### The density, volume per atom, formation energy and band gap of crystals that contain cadmium as calculated

The table below lists the density, volume per atom, formation energy and band gap of 18 crystals that contain cadmium, as I calculated them with PBEsol in Quantum ESPRESSO.

```
crystal	density (g/cm³)	volume per atom (Å³)	formation energy (eV/atom)	band gap (eV)
HfZnCdSnO6 (R3)	7.91	11.99	-2.0841	2.214
HfCd2SnO6 (R3)	8.20	12.51	-2.0406	1.935
ScVCd2O6 (P4/mmm)	5.91	11.71	-1.8720	0.000
MgCdO2 (Pmmn)	6.21	11.29	-1.8634	1.037
MgCdO2 (P-4m2)	5.03	13.92	-1.8147	0.979
ZrCdSeO2 (P4/mmm)	5.77	18.11	-1.7916	0.000
ZnCdO2 (Pmc2_1)	6.30	13.83	-1.2279	0.000
ZnCd2Br4F2 (I4/mmm)	4.09	29.21	-1.2247	1.726
Mg4CdSe3S2 (I-4m2)	3.39	25.02	-1.1540	1.966
Mg3CdSe4 (P-43m)	3.91	26.64	-1.0457	1.919
Cd2CuO3 (Immm)	7.77	11.98	-0.8218	0.000
MgCdTe2 (I-42d)	4.81	33.82	-0.5925	1.495
MgZnCdTe3 (P6_3mc)	5.08	31.84	-0.5040	0.957
Cd2HgS3 (Imm2)	5.77	25.02	-0.4761	0.405
CdAgO2 (R-3m)	8.31	12.61	-0.4636	0.000
CdNi2Si (P6_3/mmc)	7.89	13.57	-0.2856	0.000
CdSiP2 (I-42d)	4.03	20.84	-0.2056	1.233
CdNi3N (Pm-3m)	9.15	10.98	-0.1503	0.000
```

As a rule, the volume per atom falls as the density rises in this table, though not in every case. I note CdAgO2 and MgCdO2 (Pmmn) as one departure from the rule. The density of CdAgO2 (8.31 g/cm³) is higher than that of MgCdO2 (Pmmn) (6.21 g/cm³), and still its volume per atom, 12.61 Å³, is larger than 11.29 Å³.

Because the atoms of CdAgO2 weigh 63.1 u on average and those of MgCdO2 (Pmmn) weigh 42.2 u, CdAgO2 ends up denser, even with more volume per atom. MgCdTe2 and Mg4CdSe3S2 also go against the tendency: MgCdTe2 has the higher density (4.81 g/cm³ against 3.39 g/cm³), yet its volume per atom is larger than that of Mg4CdSe3S2 (33.82 Å³ against 25.02 Å³). I find MgCdTe2 to be denser than Mg4CdSe3S2 despite its larger volume per atom. Its atoms are heavier on average (98.0 u against 51.1 u), and that accounts for the difference. In this table the highest density belongs to CdNi3N, with 9.15 g/cm³, and the lowest density to Mg4CdSe3S2, with 3.39 g/cm³.